We calculate the density of states near the Fermi level, Fermi velocity and density of 15 crystals of two elements. We use WC and run the calculations in SIESTA 5.4.2. The table below shows the results. The column of mean atomic mass needs no calculation. The formula determines it.

| crystal | structure | mean atomic mass (u) | DOS within 0.2 eV of the Fermi level (states/eV per atom) | mean Fermi velocity (×10⁵ m/s) | density (g/cm³) |
|---|---|---|---|---|---|
| Si3Sn | Fm-3m | 50.74 | 0.531 | 12.914 | 4.684 |
| Cu3Sn | Fm-3m | 77.34 | 0.204 | 12.764 | 9.149 |
| ZnPd | P4/mmm | 85.90 | 0.206 | 11.858 | 10.384 |
| Ga2Cu | CdI2 type | 67.66 | 0.261 | 10.891 | 7.543 |
| Li3Pb | Fm-3m | 57.00 | 0.327 | 8.252 | 5.087 |
| NbSi | Cmmm | 60.50 | 0.524 | 7.044 | 6.443 |
| ScB2 | P6/mmm | 22.19 | 0.304 | 6.055 | 3.733 |
| ZrC | rock salt | 51.62 | 0.153 | 5.654 | 6.685 |
| TaNb3 | Fm-3m | 114.92 | 1.469 | 5.332 | 10.775 |
| Nb3Ag | Cu3Au type | 96.65 | 1.286 | 3.775 | 9.193 |
| MgRu | P4/mmm | 62.69 | 1.429 | 3.585 | 6.804 |
| TiNi | CsCl type | 53.28 | 1.346 | 3.509 | 6.800 |
| MnCo | WC type | 56.94 | 1.291 | 3.166 | 9.367 |
| TaAs | zinc blende | 127.94 | 1.102 | 2.938 | 9.005 |
| Ni3Pt | Pmmm | 92.79 | 1.564 | 2.335 | 13.097 |

The table shows a trend. The mean atomic mass is usually higher in crystals whose density is higher. TaAs has a density of 9.005 g/cm³ and a mean atomic mass of 127.94 u. ZnPd has a higher density, 10.384 g/cm³. Its mean atomic mass, 85.90 u, is nonetheless lower. This pair goes against the trend. Compare the volumes per atom: 23.592 Å³ for TaAs and 13.737 Å³ for ZnPd. The extra room in TaAs more than offsets its heavier atoms. That is why TaAs is the less dense crystal. Another exception comes from MnCo and Ga2Cu. The density of MnCo is 9.367 g/cm³, and that of Ga2Cu is 7.543 g/cm³. So MnCo has the higher density. Still, its mean atomic mass of 56.94 u is lower than the 67.66 u of Ga2Cu. Ga2Cu has heavier atoms than MnCo, but it is still less dense. The reason is space: 14.896 Å³ per atom for Ga2Cu, 10.094 Å³ for MnCo. With density as mass over volume per atom, the larger volume wins. Cu3Sn and TaAs have nearly the same density, 9.149 g/cm³ and 9.005 g/cm³. Their mean atomic mass differs clearly: 77.34 u against 127.94 u. Ni3Pt has the highest density in the table, at 13.097 g/cm³. ScB2 has the lowest, at 3.733 g/cm³.